The table lists mean nearest-neighbour distance, elastic constant C13 and electronic permittivity for 10 crystals of space group P3m1. All values were calculated with PBEsol in Quantum ESPRESSO 7.5.

```json
[
  {"crystal": "TiZnN2", "mean nearest-neighbour distance (Å)": 1.97, "C13 (GPa)": 117, "electronic relative permittivity": 12.27},
  {"crystal": "ScAl2InN4", "mean nearest-neighbour distance (Å)": 1.95, "C13 (GPa)": 113, "electronic relative permittivity": 5.94},
  {"crystal": "YAlO3", "mean nearest-neighbour distance (Å)": 1.96, "C13 (GPa)": 64, "electronic relative permittivity": 4.08},
  {"crystal": "Si4SnC5", "mean nearest-neighbour distance (Å)": 1.90, "C13 (GPa)": 63, "electronic relative permittivity": 7.65},
  {"crystal": "ScAlAs2", "mean nearest-neighbour distance (Å)": 2.50, "C13 (GPa)": 52, "electronic relative permittivity": 9.91},
  {"crystal": "MgCdS2", "mean nearest-neighbour distance (Å)": 2.47, "C13 (GPa)": 45, "electronic relative permittivity": 5.07},
  {"crystal": "B3SbAs2", "mean nearest-neighbour distance (Å)": 2.09, "C13 (GPa)": 40, "electronic relative permittivity": 10.51},
  {"crystal": "MgZnSe2", "mean nearest-neighbour distance (Å)": 2.47, "C13 (GPa)": 37, "electronic relative permittivity": 6.03},
  {"crystal": "CaZnSe2", "mean nearest-neighbour distance (Å)": 2.53, "C13 (GPa)": 35, "electronic relative permittivity": 5.87},
  {"crystal": "ZnBeTe2", "mean nearest-neighbour distance (Å)": 2.49, "C13 (GPa)": 28, "electronic relative permittivity": 8.15}
]
```

The mean nearest-neighbour distance and the elastic constant C13 mostly move in opposite directions. Where the mean nearest-neighbour distance is larger, the elastic constant C13 is usually lower. Compare TiZnN2 with Si4SnC5. The mean nearest-neighbour distance is 1.97 Å for TiZnN2 and 1.90 Å for Si4SnC5, so it is larger for TiZnN2. The elastic constant C13 is 117 GPa for TiZnN2 and 63 GPa for Si4SnC5, which is higher for TiZnN2. TiZnN2 and YAlO3 have nearly the same mean nearest-neighbour distance, 1.97 Å and 1.96 Å. Their elastic constant C13 differs clearly, with 117 GPa for TiZnN2 and 64 GPa for YAlO3.